### Crystals of space group Pm compared by band gap, effective hole mass and effective electron mass

Here we collect the band gap, effective hole mass and effective electron mass of 13 crystals of space group Pm. Every value was calculated with PBE, using CP2K. For the geometry, we relied on structures that had already been relaxed with r2SCAN.

```
crystal       band gap (eV)  hole mass (mₑ)  electron mass (mₑ)
ZrHfSnPb3O9            2.74            0.74               0.367
Mg3Zn5S8               2.53            0.53               0.208
Si2Ge3SnN8             2.43            1.72               0.316
SiGe2SnO8              1.70            1.43               0.250
Mg3Zn5Se8              1.69            0.39               0.134
Mg3Zn5Te8              1.48            0.31               0.120
ZrSiGe2O8              1.47            1.61               0.469
Mg3Zn2Cd3Se8           1.20            0.32               0.113
Mg3Zn2Cd3Te8           1.11            0.26               0.100
YScGaN3                1.00            0.58               0.381
Si5SnC6                0.92            0.59               0.282
YScBN3                 0.90            1.11               0.683
YScAlN3                0.59            0.70               0.332
```

As a rule of thumb, the effective hole mass tends to be larger where the effective electron mass is larger. There are exceptions. Not every crystal fits, though. YScGaN3 has a larger effective electron mass than SiGe2SnO8 (0.381 mₑ against 0.250 mₑ), yet a smaller effective hole mass (0.58 mₑ against 1.43 mₑ). Looking down the effective hole mass column, the largest value belongs to Si2Ge3SnN8 (1.72 mₑ) and the smallest to Mg3Zn2Cd3Te8 (0.26 mₑ).